# Minimum optical phonon frequency, elastic constant C13 and elastic constant C33 of crystals of space group R32

The minimum optical phonon frequency, elastic constant C13 and elastic constant C33 of 19 crystals of space group R32 are given in the table. All of them were obtained from calculations with PET-OMat-S in UPET.

| crystal | min. optical phonon at Γ (cm⁻¹) | C13 (GPa) | C33 (GPa) |
|---|---|---|---|
| Hf3Ga2W3 | 18.45 | 132.45 | 159.7 |
| Nb5Mo3 | 97.39 | 177.44 | 242.2 |
| Co5Mo3 | 98.72 | 196.17 | 257.9 |
| Cr3Mo3Sn2 | 81.79 | 131.52 | 254.6 |
| Cr3Mo3Ge2 | 139.08 | 169.05 | 378.8 |
| Zr3Ta2Al | 39.29 | 82.30 | 211.2 |
| LaTi2PbO6 | 40.46 | 119.35 | 258.3 |
| Mo3PC2 | 157.54 | 201.44 | 595.5 |
| Ba3SrSi8 | 59.85 | 31.45 | 94.1 |
| Cr3Ga2Mo3 | 129.96 | 155.66 | 338.0 |
| AlAu5 | 16.84 | 117.60 | 166.5 |
| LiFeC2O6 | 64.33 | 17.91 | 121.4 |
| Cr3Mo3Pb2 | 65.78 | 78.66 | 182.7 |
| W3P2C | 120.94 | 183.94 | 504.6 |
| V2Ga3As3 | 53.80 | 52.49 | 185.6 |
| Zr3Nb2Al | 15.44 | 88.56 | 174.5 |
| LiCrC2O6 | 91.49 | 18.93 | 118.0 |
| Nb3P2C | 163.22 | 157.31 | 380.9 |
| Ti3Al2W3 | 74.30 | 128.64 | 223.5 |

There is a tendency for a higher minimum optical phonon frequency to go with a higher elastic constant C33. It is a tendency, not a strict rule. An example that does not fit is LiCrC2O6, whose minimum optical phonon frequency of 91.49 cm⁻¹ is higher than the 39.29 cm⁻¹ of Zr3Ta2Al, while its elastic constant C33, at 118.0 GPa, is lower than the 211.2 GPa of Zr3Ta2Al. The minimum optical phonon frequency ranges from 15.44 cm⁻¹ for Zr3Nb2Al up to 163.22 cm⁻¹ for Nb3P2C. If you separate out the 3 crystals that contain phosphorus, their mean minimum optical phonon frequency is 147.23 cm⁻¹, compared with 67.94 cm⁻¹ for the rest.